For 8 crystals that contain sulfur I calculated the minimum direct gaps with PBE, running the calculations in VASP. The results are in the table that follows. All structures come from an earlier relaxation with rVV10. The mean atomic mass is not a result of the calculations. It follows from the formula.

```
crystal       structure  mean atomic mass (u)  minimum direct gap (eV)
ScGeSbS4            R3m                  52.5                    0.387
InGe2SbS5          P3m1                  60.2                    0.766
Ge4TeSe2S            Pm                  76.0                    0.746
Sn4TeSeS2            Pm                  93.2                    0.820
HfPtSe2S2          P2/m                  99.3                    0.715
Ge2Pb2TeSe2S         Pm                 109.7                    0.524
Pb2SeS             Amm2                 131.4                    0.936
Pb4TeSeS2            Pm                 137.4                    0.652
```

Of all the crystals here, Pb2SeS has the largest minimum direct gap (0.936 eV), while ScGeSbS4 has the smallest (0.387 eV). There is no clear tendency linking the mean atomic masses and the minimum direct gaps of these crystals. The 4 crystals that contain germanium have a mean minimum direct gap of 0.606 eV, the others one of 0.781 eV.